### Crystals that contain sulfur: calculated formation energy, band gap and mean nearest-neighbour distance

Listed below are 10 crystals that contain sulfur together with their formation energy, band gap and mean nearest-neighbour distance. These values were obtained from calculations with r2SCAN+D3(BJ)+SOC performed in the unnamed plane-wave code.

| crystal | structure | formation energy (eV/atom) | band gap (eV) | mean nearest-neighbour distance (Å) |
|---|---|---|---|---|
| ScSiS3 | P-31m | -1.48 | 1.327 | 2.2340 |
| AlInCu2SeS3 | P1 | -0.79 | 1.093 | 2.3111 |
| AlTlCu2SeS3 | P1 | -0.63 | 0.363 | 2.3216 |
| CdCu2SnS4 | I-42m | -0.58 | 0.308 | 2.3420 |
| CdCu2SnSeS3 | Cm | -0.54 | 0.268 | 2.3535 |
| CdCu2SnSe2S2 | Fmm2 | -0.50 | 0.206 | 2.3726 |
| Ga4TeSeS2 | P3m1 | -0.64 | 0.548 | 2.4283 |
| Al4TeSeS2 | P3m1 | -0.78 | 0.540 | 2.4349 |
| Hf2SeS3 | Cm | -1.80 | 1.078 | 2.5569 |
| In4TeSeS2 | P3m1 | -0.63 | 0.320 | 2.6359 |

Of the crystals in the table, CdCu2SnSe2S2 had the highest formation energy, at -0.50 eV/atom, and Hf2SeS3 the lowest, at -1.80 eV/atom. The band gap and the formation energy tended to move in opposite directions: where the band gap was larger, the formation energy was usually lower. An exception to this tendency was ScSiS3: its band gap was larger than that of Hf2SeS3 (1.327 eV against 1.078 eV), yet its formation energy was higher (-1.48 eV/atom against -1.80 eV/atom). For the series Al4TeSeS2 -0.78 eV/atom, Ga4TeSeS2 -0.64 eV/atom, In4TeSeS2 -0.63 eV/atom, which differed only in one element taken from successive periods of the same group, the formation energy increased each time. Separating the 5 crystals that contain copper from the others gave a mean formation energy of -0.61 eV/atom for the former and -1.07 eV/atom for the latter. A similar band gap did not imply a similar formation energy: AlInCu2SeS3 and Hf2SeS3, with 1.093 eV and 1.078 eV, had a formation energy of -0.79 eV/atom and -1.80 eV/atom respectively.

These results did not settle which of the crystals could actually be made. Some of them were purely hypothetical.